**Crystals that contain gallium: density and volume per atom**

This table gives calculated values of the density and volume per atom for 12 crystals that contain gallium. The calculations used PET-MAD-S 1.6 as implemented in UPET 0.3.1. The mean atomic mass in the table is not a result of the calculations but follows directly from the chemical formula.

```
crystal             density (g/cm³)  mean atomic mass (u)  volume per atom (Å³)
YSc4GaN6 (Cmmm)                 5.0                  35.2                  11.7
LiGaF4 (P-43m)                  3.4                  25.4                  12.3
LiGaMo2O8 (P-1)                 4.2                  33.0                  13.0
AlGaIn2N4 (P2_1)                6.1                  47.8                  13.0
GaInAu2O4 (C2/m)               10.0                  80.3                  13.4
Al3Ga2InAs2P4 (P1)              3.8                  50.7                  22.0
Al3GaIn2P6 (Cm)                 3.5                  47.2                  22.1
GaIn2Se3 (Immm)                 6.2                  89.4                  23.9
Ga5GeSn2 (P3m1)                 5.7                  82.3                  23.9
Al5Ga3Sb4As4 (Cm)               4.4                  70.7                  26.4
Al2Ga2Sb3As (P3m1)              4.8                  79.2                  27.5
AlGa5Sb6 (Cm)                   5.3                  92.2                  29.0
```

The largest volume per atom in the table belongs to AlGa5Sb6 (29.0 Å³), the smallest to YSc4GaN6 (11.7 Å³). As a rule, the crystals with the larger volume per atom are also those whose mean atomic mass is higher.

One counterexample is Al2Ga2Sb3As, whose volume per atom of 27.5 Å³ is larger than that of GaIn2Se3 (23.9 Å³), although its mean atomic mass, 79.2 u, is lower than the 89.4 u of GaIn2Se3. Likewise, the mean atomic mass of Al3GaIn2P6 is lower than that of GaInAu2O4 (47.2 u and 80.3 u), even though Al3GaIn2P6 has a larger volume per atom (22.1 Å³ and 13.4 Å³). Some of the crystals considered here exist only on paper, and calculations like these do not show whether all of them can be made.